Calculated effective hole mass and band gap for sheets that contain indium

For 10 sheets that contain indium, the table reports the effective hole mass and band gap. These are calculated values: the unnamed code was used with PBE+D3(BJ) throughout.

```
crystal               form  hole mass (mₑ)  band gap (eV)
GaInTe2       single layer             0.2            1.3
In2Se3        single layer             0.4            1.3
InBiSe3       single layer             0.4            1.1
GaInSe3       single layer             0.5            0.5
InBi2SbTe4S2  single layer             0.7            0.8
In2TeSe           3 layers             1.1            0.5
InS               3 layers             1.3            1.8
GaInTeSe          3 layers             1.3            0.7
Ga3In3TeSe5       2 layers             3.2            1.1
InTe          single layer             3.3            1.6
```

Knowing the effective hole mass of a crystal in this set does not tell you much about its band gap. The effective hole mass ranges from 0.2 mₑ for GaInTe2 to 3.3 mₑ for InTe. The mean effective hole mass is 1.6 mₑ for the 6 crystals that contain tellurium and 0.7 mₑ for all the others.